Elastic constant C44 and bulk modulus of crystals of space group R-3m

This table gives calculated elastic constant C44 and bulk modulus for 12 crystals of space group R-3m. The calculations used PBE and were run in the unnamed plane-wave code. Mean atomic masses were taken from the formulas rather than calculated.

```
crystal     C44 (GPa)  mean atomic mass (u)  bulk modulus (GPa)
InAg3O2           4.2                 78.40               42.13
Ge3Sn3P8          7.8                 58.70               65.59
MgPb             14.2                115.75               37.30
Al4CoAg          35.7                 45.79               93.66
LiGaO2           44.8                 27.17              124.13
Al4Ni3Ag         57.3                 48.98              130.13
ZrGeN2           71.7                 47.97              153.27
Y2ScGaN4         73.2                 43.56              172.17
SiGe3Sn2N8      107.2                 42.53              201.43
Sc4AlN5         138.0                 27.68              205.85
ScNbC2          166.5                 40.47              224.97
Ti6NbN7         204.3                 34.15              281.13
```

The range of bulk modulus runs from 37.30 GPa for MgPb up to 281.13 GPa for Ti6NbN7. There is a clear tendency here. Where the elastic constant C44 is higher, the bulk modulus is usually higher too. MgPb and InAg3O2 run the other way. The elastic constant C44 of MgPb, at 14.2 GPa, is higher than the 4.2 GPa of InAg3O2, yet the bulk modulus of MgPb is lower, at 37.30 GPa against 42.13 GPa. The 5 crystals that contain nitrogen have a mean bulk modulus of 202.77 GPa, the rest one of 102.56 GPa.